Crystals of space group Pm-3m that contain carbon: density and volume per atom

This entry gives density and volume per atom for 9 crystals of space group Pm-3m that contain carbon. The values come from LDA calculations in GPAW. The column for mean atomic mass is not computed. It is taken from the chemical formula.

| crystal | density (g/cm³) | mean atomic mass (u) | volume per atom (Å³) |
|---|---|---|---|
| HfTa3CN3 | 15.2 | 97 | 10.56 |
| Ta4PC3 | 13.7 | 99 | 11.95 |
| Hf4BC3 | 12.8 | 95 | 12.30 |
| YRh3C | 9.9 | 82 | 13.77 |
| TaNb3C4 | 9.8 | 63 | 10.75 |
| Mn3InC | 8.7 | 58 | 11.15 |
| ZrNb3C4 | 7.8 | 52 | 11.13 |
| ZrV3C4 | 6.3 | 37 | 9.58 |
| Ti3AlC | 4.4 | 37 | 13.86 |

No clear trend connects mean atomic mass with volume per atom for these crystals. For volume per atom, the top value is 13.86 Å³, for Ti3AlC. The bottom value is 9.58 Å³, for ZrV3C4.